## Calculated transverse speed of sound, shear modulus and volume per atom of crystals that contain cobalt

This brief records the transverse speed of sound, shear modulus and volume per atom calculated for 10 crystals that contain cobalt. All values came from PET-OMat-S calculations run in UPET.

<table>
<tr><th>crystal</th><th>structure</th><th>transverse speed of sound (km/s)</th><th>shear modulus (GPa)</th><th>volume per atom (Å³)</th></tr>
<tr><td>CdCo2O3</td><td>P3m1</td><td>2.1</td><td>24.26</td><td>13.723</td></tr>
<tr><td>ZnCo3F8</td><td>P2/m</td><td>2.8</td><td>35.46</td><td>12.134</td></tr>
<tr><td>Co2CuAg</td><td>P-6m2</td><td>2.4</td><td>52.38</td><td>13.003</td></tr>
<tr><td>FeCo3Si2</td><td>Cm</td><td>2.8</td><td>58.54</td><td>10.816</td></tr>
<tr><td>Al2Co5Cu3</td><td>Pm</td><td>2.8</td><td>60.58</td><td>11.809</td></tr>
<tr><td>Co3Ni2Pd3</td><td>Pmm2</td><td>2.7</td><td>71.35</td><td>12.651</td></tr>
<tr><td>Co2Cu2Pt</td><td>R3m</td><td>2.6</td><td>76.50</td><td>12.513</td></tr>
<tr><td>Fe2CoNi2Pd3</td><td>Amm2</td><td>2.8</td><td>77.00</td><td>12.921</td></tr>
<tr><td>Mn2Fe3Co3</td><td>R-3m</td><td>3.2</td><td>85.40</td><td>11.446</td></tr>
<tr><td>FeCoB2</td><td>Amm2</td><td>4.5</td><td>144.62</td><td>7.858</td></tr>
</table>

The volume per atom mostly fell as the transverse speed of sound rose across the table. Against this, Fe2CoNi2Pd3 had a higher transverse speed of sound than Co2Cu2Pt (2.8 km/s and 2.6 km/s), while its volume per atom was larger (12.921 Å³ and 12.513 Å³). The transverse speed of sound was highest for FeCoB2, with 4.5 km/s, and lowest for CdCo2O3, with 2.1 km/s. Averaged over the 4 crystals that contain iron, the transverse speed of sound was 3.3 km/s, against 2.6 km/s for the rest.